Using GPAW 26.7.0 with PW91, I obtained net spin moments per atom for 10 crystals that contain silicon. These are listed in the table. Before these calculations, I had relaxed the crystal structures with PBEsol. The mean atomic mass is given by the formula and was not part of the calculations.

```json
[
  {"crystal": "WMoSi2O8", "structure": "Immm", "net moment per atom (μB)": 0.0, "mean atomic mass (u)": 39},
  {"crystal": "MnSi", "structure": "P2_13", "net moment per atom (μB)": 0.5, "mean atomic mass (u)": 42},
  {"crystal": "MnCo2Si", "structure": "Heusler", "net moment per atom (μB)": 1.2, "mean atomic mass (u)": 50},
  {"crystal": "ZrCoNiSi2", "structure": "I-4m2", "net moment per atom (μB)": 0.1, "mean atomic mass (u)": 53},
  {"crystal": "Ti3Co3SiGe2", "structure": "P-62m", "net moment per atom (μB)": 0.0, "mean atomic mass (u)": 55},
  {"crystal": "Mn3Ga2Co6Si", "structure": "I4/mmm", "net moment per atom (μB)": 1.1, "mean atomic mass (u)": 57},
  {"crystal": "YMnSi", "structure": "P4/nmm", "net moment per atom (μB)": 0.6, "mean atomic mass (u)": 57},
  {"crystal": "MnFePdSi", "structure": "F-43m", "net moment per atom (μB)": 1.2, "mean atomic mass (u)": 61},
  {"crystal": "HfVCoSi2", "structure": "I-4m2", "net moment per atom (μB)": 0.4, "mean atomic mass (u)": 69},
  {"crystal": "HfCoNiSi2", "structure": "I-4m2", "net moment per atom (μB)": 0.1, "mean atomic mass (u)": 70}
]
```

No clear connection between the mean atomic mass and the net spin moment per atom shows up in these results.